Crystals that contain strontium: density, volume per atom and transverse speed of sound

The following table contains the density, volume per atom and transverse speed of sound of 11 crystals that contain strontium. None of the values are measured. They were obtained from calculations with WC in SIESTA.

<table>
<tr><th>crystal</th><th>structure</th><th>density (g/cm³)</th><th>volume per atom (Å³)</th><th>transverse speed of sound (km/s)</th></tr>
<tr><td>SrLi4N2</td><td>I4_1/amd</td><td>2.4</td><td>14.1</td><td>3.62</td></tr>
<tr><td>SrSi2</td><td>CdI2 type</td><td>3.4</td><td>23.1</td><td>3.17</td></tr>
<tr><td>SrS2</td><td>I4/mcm</td><td>3.6</td><td>23.3</td><td>2.94</td></tr>
<tr><td>Sr2AsBr</td><td>R-3m</td><td>4.3</td><td>32.1</td><td>2.13</td></tr>
<tr><td>SrSe2</td><td>I4/mcm</td><td>5.0</td><td>27.1</td><td>2.28</td></tr>
<tr><td>SrO</td><td>NiAs type</td><td>5.2</td><td>16.5</td><td>3.14</td></tr>
<tr><td>SrBiSbO6</td><td>P312</td><td>6.1</td><td>15.6</td><td>2.54</td></tr>
<tr><td>BaSrTiSnO6</td><td>F-43m</td><td>6.2</td><td>13.1</td><td>4.13</td></tr>
<tr><td>Sr3PbO4</td><td>Pm-3m</td><td>6.5</td><td>17.0</td><td>2.99</td></tr>
<tr><td>BaSrHf2O6</td><td>Fm-3m</td><td>8.0</td><td>14.1</td><td>3.72</td></tr>
<tr><td>SrPb3O4</td><td>Pm-3m</td><td>9.2</td><td>17.4</td><td>2.24</td></tr>
</table>

The transverse speed of sound ranges from 2.13 km/s for Sr2AsBr to 4.13 km/s for BaSrTiSnO6. A larger volume per atom usually goes together with a lower transverse speed of sound in this table. Not every pair follows this rule. With 23.1 Å³ against 15.6 Å³, SrSi2 has a larger volume per atom than SrBiSbO6, but its transverse speed of sound is higher: 3.17 km/s compared with 2.54 km/s. Likewise, SrS2 has a larger volume per atom than SrPb3O4 (23.3 Å³ and 17.4 Å³, respectively), and yet its transverse speed of sound is higher, with 2.94 km/s compared with 2.24 km/s.